Calculated values for films that contain arsenic, surface energy and band gap

For 12 films that contain arsenic we calculated the surface energy and band gap with PBE, using VASP 6.6.1. The results are collected in the table below.

| crystal | crystal structure | film | surface energy (J/m²) | band gap (eV) |
|---|---|---|---|---|
| Al2Ga2InAs5(010) | Cm | 6.2 Å | 0.62 | 0.414 |
| Al2InAs3(11-20) | P3m1 | 4.2 Å | 0.47 | 1.831 |
| In5AsP4(100) | Imm2 | 8.5 Å | 0.54 | 1.124 |
| Al5SbAs3P(11-20) | R3m | 8.2 Å | 0.61 | 0.952 |
| CaGa2As2(11-20) | R-3m | 4.0 Å | 0.55 | 1.030 |
| K2NaAlAs2(010) | Ibam | 22.7 Å | 0.16 | 0.789 |
| In4AsP2N(11-20) | R3m | 10.2 Å | 0.36 | 0.436 |
| Rb3As(0001) | P6_3/mmc | 16.3 Å | 0.17 | 0.000 |
| Al2Ga2Sb3As(11-20) | R3m | 8.7 Å | 0.46 | 0.832 |
| Ga3AsP2(11-20) | P3m1 | 5.9 Å | 0.70 | 0.452 |
| Al5AsP4(100) | I-4 | 13.2 Å | 1.46 | 0.481 |
| Al2SbAs(11-20) | R3m | 12.7 Å | 0.55 | 0.743 |

The highest surface energy in the table belongs to Al5AsP4(100), and the lowest surface energy belongs to K2NaAlAs2(010). In this table, surface energy and band gap show no clear relation to each other.